**Density of states near the Fermi level and Fermi velocity of crystals that contain ruthenium**

This table gives calculated values of density of states near the Fermi level and Fermi velocity for 16 crystals that contain ruthenium. The calculations were done with PBEsol in SIESTA 5.4.2. Before these calculations, the crystal structures were relaxed with a different method, PBE. Unlike the other columns, the mean atomic mass is simply worked out from the formula of each crystal.

| crystal | structure | mean atomic mass (u) | DOS within 0.2 eV of the Fermi level (states/eV per atom) | mean Fermi velocity (×10⁵ m/s) |
|---|---|---|---|---|
| RuSi2 | fluorite | 52 | 0.754 | 5.6 |
| Al2CoRu | P4/mmm | 53 | 0.579 | 3.8 |
| NbRuN2 | P4/mmm | 55 | 0.553 | 3.9 |
| AlRu | CsCl type | 64 | 0.821 | 5.4 |
| Co3Ru | C2/m | 69 | 1.678 | 2.4 |
| Fe2Ru | Fmmm | 71 | 1.050 | 3.3 |
| Ni2RuGe | Heusler | 73 | 1.392 | 1.7 |
| CoNiRu | P3m1 | 73 | 1.459 | 2.9 |
| FeRu | Cmmm | 78 | 1.279 | 3.6 |
| NiRu | P4/nmm | 80 | 1.361 | 3.3 |
| GaRu | CsCl type | 85 | 0.921 | 4.7 |
| TiNbRu2 | P4/mmm | 86 | 0.800 | 3.3 |
| RuMo | R-3m | 99 | 1.060 | 5.3 |
| RuMo | WC type | 99 | 0.939 | 4.8 |
| YHfRu2 | P4/mmm | 117 | 0.422 | 6.7 |
| Hf2NiRu | P4/mmm | 129 | 0.730 | 4.0 |

The density of states near the Fermi level ranges from 0.422 states/eV per atom for YHfRu2 up to 1.678 states/eV per atom for Co3Ru. There is a tendency here: the higher the Fermi velocity, the lower the density of states near the Fermi level. It does not hold for every pair. Not every pair follows this. The density of states near the Fermi level of AlRu (0.821 states/eV per atom) is higher than that of NbRuN2 (0.553 states/eV per atom), even though AlRu has a higher Fermi velocity, 5.4 ×10⁵ m/s against 3.9 ×10⁵ m/s.